### Results for crystals of space group P-6m2: formation energy, density and volume per atom

Here we summarize PET-MAD-S 1.6+D3(BJ) calculations in UPET 0.3.1 of the formation energy, density and volume per atom for 8 crystals of space group P-6m2. The mean atomic mass is not a result of the calculations. It follows directly from the formula.

| crystal | formation energy (eV/atom) | mean atomic mass (u) | density (g/cm³) | volume per atom (Å³) |
|---|---|---|---|---|
| MgZnNF | -1.48 | 30.7 | 4.346 | 11.7 |
| Al2SeS | -0.93 | 41.2 | 2.926 | 23.4 |
| Ga4Se3S | -0.72 | 68.5 | 4.826 | 23.6 |
| Be2InN2Cl | -0.56 | 32.7 | 4.961 | 11.0 |
| YBe2N2Cl | -1.21 | 28.4 | 4.060 | 11.6 |
| Ga2SeS | -0.76 | 62.6 | 4.558 | 22.8 |
| MoTeSe | -0.51 | 100.8 | 7.313 | 22.9 |
| In2SeS | -0.71 | 85.2 | 5.112 | 27.7 |

The volume per atom spans from 11.0 Å³ for Be2InN2Cl to 27.7 Å³ for In2SeS. If you sort the crystals by volume per atom, the mean atomic mass mostly increases along with it, though a few crystals break the pattern.

One exception is Ga4Se3S, with a volume per atom of 23.6 Å³ and a mean atomic mass of 68.5 u, compared with MoTeSe, with a volume per atom of 22.9 Å³ and a mean atomic mass of 100.8 u. Its volume per atom is larger, but its mean atomic mass is lower. Crystals that contain selenium, 5 in this table, average 24.1 Å³ in volume per atom, while the others average 11.4 Å³.